What we had here were 16 crystals of space group Pmm2, and for each of them we calculated the minimum optical phonon frequency, longitudinal speed of sound and maximum zone-centre phonon frequency without LO shift with LDA, using CP2K 2026.2.

| crystal | min. optical phonon at Γ (cm⁻¹) | longitudinal speed of sound (km/s) | max. phonon at Γ, no LO shift (cm⁻¹) |
|---|---|---|---|
| Si7Ge | 109.5 | 8.01 | 512.02 |
| Si7Sn | 82.4 | 7.30 | 506.63 |
| Al3BAs2P2 | 75.3 | 6.99 | 611.72 |
| Al4SbAsP2 | 72.0 | 6.24 | 407.18 |
| AlInAsP | 79.0 | 5.29 | 406.65 |
| In3BAs2P2 | 48.1 | 4.62 | 590.59 |
| SiGe2Pb | 58.9 | 4.25 | 352.94 |
| GaInSbAs | 47.2 | 4.11 | 231.24 |
| Zn4Te3Se | 50.5 | 4.05 | 217.66 |
| GaIn3Sb2As2 | 36.6 | 3.92 | 228.62 |
| In4Sb3P | 37.0 | 3.84 | 299.55 |
| AlGaIn2Bi2As2 | 30.6 | 3.67 | 310.13 |
| GaInBiAs | 32.2 | 3.54 | 217.50 |
| GeSnTeSe | 29.5 | 3.35 | 164.17 |
| CdHgTeS | 25.6 | 3.28 | 246.76 |
| Hg4TeSe3 | 17.3 | 2.98 | 177.73 |

We saw minimum optical phonon frequency follow longitudinal speed of sound in the main, so that a higher longitudinal speed of sound usually went with a higher minimum optical phonon frequency. Take Al3BAs2P2 and AlInAsP. Al3BAs2P2 had a higher longitudinal speed of sound (6.99 km/s vs. 5.29 km/s) but a lower minimum optical phonon frequency (75.3 cm⁻¹ vs. 79.0 cm⁻¹), which went against the trend.